# Results for crystals of space group Pmm2 that contain oxygen: band gaps

The table lists the band gaps of 7 crystals of space group Pmm2 that contain oxygen, calculated with PBE in GPAW. Before the properties were calculated, each structure had been relaxed at the PBEsol level. The mean atomic mass in the table was obtained from the chemical formula and was not a result of the calculations.

```
crystal	mean atomic mass (u)	band gap (eV)
ZrTiSn2O6	47.3	1.52
VPb2SbO6	68.3	0.00
ZrHf2NbO8	55.8	0.00
Zr2NbGeO8	39.7	0.00
TiPbBi2O6	76.9	1.38
ZrTiPb2O6	64.9	2.30
ZrTiGe2O6	38.0	1.50
```

A comparison of the mean atomic mass with the band gap revealed no systematic connection for these crystals. Moving down the group gave a continuous increase in the band gap (ZrTiGe2O6 1.50 eV, ZrTiSn2O6 1.52 eV, ZrTiPb2O6 2.30 eV).